Using ABINIT 10.8.3 and PBE, we determined the densities of states near the Fermi level of 7 crystals that contain selenium. The table summarizes these results. All calculations used structures previously relaxed with PBEsol. The mean atomic mass was not a result of the calculations but followed from the chemical formula.

```
crystal          DOS within 0.2 eV of the Fermi level (states/eV per atom)  mean atomic mass (u)
Li6SeC (P-6m2)                                                       0.103                  16.6
Y4Se3 (R-3m)                                                         0.554                  84.6
AuSbSe2 (R3m)                                                        0.562                 119.2
Ti2GaSeS2 (C2)                                                       0.651                  51.4
TaVSe5 (I4mm)                                                        0.669                  89.5
TiMoSeS (P3m1)                                                       0.700                  63.7
Sc4Te2Se (R-3m)                                                      0.987                  73.4
```

The highest density of states near the Fermi level in the table was found for Sc4Te2Se, at 0.987 states/eV per atom, and the lowest for Li6SeC, at 0.103 states/eV per atom. Within this set of crystals, the density of states near the Fermi level showed no clear dependence on the mean atomic mass.